Table of calculated formation energy, mean nearest-neighbour distance and density of states near the Fermi level: crystals that contain molybdenum

Calculations with r2SCAN+rVV10 in the unnamed plane-wave code were carried out for 13 crystals that contain molybdenum. The resulting formation energy, mean nearest-neighbour distance and density of states near the Fermi level are summarized in the table. The mean atomic mass listed in the table is obtained from the formula alone, not from the calculations.

| crystal | formation energy (eV/atom) | mean atomic mass (u) | mean nearest-neighbour distance (Å) | DOS within 0.2 eV of the Fermi level (states/eV per atom) |
|---|---|---|---|---|
| MoSO (P4/nmm) | -1.03 | 48 | 2.246 | 0.5 |
| Ti2MoSe2S4 (P3m1) | -1.21 | 53 | 2.442 | 0.3 |
| AlFe2Mo (Heusler) | 0.01 | 59 | 2.511 | 0.8 |
| ReMoS6 (P4/m) | -0.34 | 59 | 2.196 | 0.3 |
| Ni4Mo (I4/m) | -0.04 | 66 | 2.499 | 1.0 |
| Nb2Fe3Mo (R-3m) | 0.21 | 75 | 2.523 | 1.2 |
| WMoN2 (P3m1) | -0.22 | 77 | 1.979 | 0.6 |
| CuMo (R-3m) | 0.38 | 80 | 2.646 | 0.7 |
| ZrMoTe4 (P-6m2) | -0.56 | 116 | 2.819 | 0.2 |
| TaMoTe4 (P2/m) | -0.26 | 131 | 2.753 | 0.5 |
| TaMo (Cmmm) | -0.10 | 138 | 2.742 | 0.7 |
| IrMo (R-3m) | -0.10 | 144 | 2.736 | 0.7 |
| Pt4Mo (I4/m) | -0.28 | 175 | 2.735 | 0.9 |

Crystals with a higher density of states near the Fermi level tend to have a higher formation energy as well. One deviation is seen for Ni4Mo compared with CuMo: the density of states near the Fermi level is higher for Ni4Mo (1.0 states/eV per atom) than for CuMo (0.7 states/eV per atom), whereas the formation energy of Ni4Mo (-0.04 eV/atom) is lower than that of CuMo (0.38 eV/atom). The formation energy is highest for CuMo (0.38 eV/atom) and lowest for Ti2MoSe2S4 (-1.21 eV/atom).